**Computed band gaps of selected crystals that contain selenium**

I calculated the band gaps for 10 crystals that contain selenium with sX-LDA, using VASP, and list the results below. I took the structures from an earlier relaxation at the HSE06 level. The mean atomic mass is not a calculated result but follows directly from the formula.

```
crystal	structure	mean atomic mass (u)	band gap (eV)
Ba5TeSe4	I4/m	113	2.26
HfSe2	Pca2_1	112	1.10
LaLuSe3	Pnma	110	2.41
Hf3TiSe8	P1	101	0.88
HfTiSe4	Pc	90	0.77
HfTi3Se8	P1	79	0.65
TiSe2	Pca2_1	69	0.59
Ca5TeSe4	I4/m	64	2.52
Mg5TeSe4	I4/m	57	1.74
ZnAl4As4Se	R3m	55	1.86
```

Of all entries, Ca5TeSe4 shows the largest band gap (2.52 eV) and TiSe2 the smallest (0.59 eV). I see no clear relation between band gap and mean atomic mass in this table. Mean band gap: 0.72 eV for the 4 crystals that contain titanium, 1.98 eV for the rest.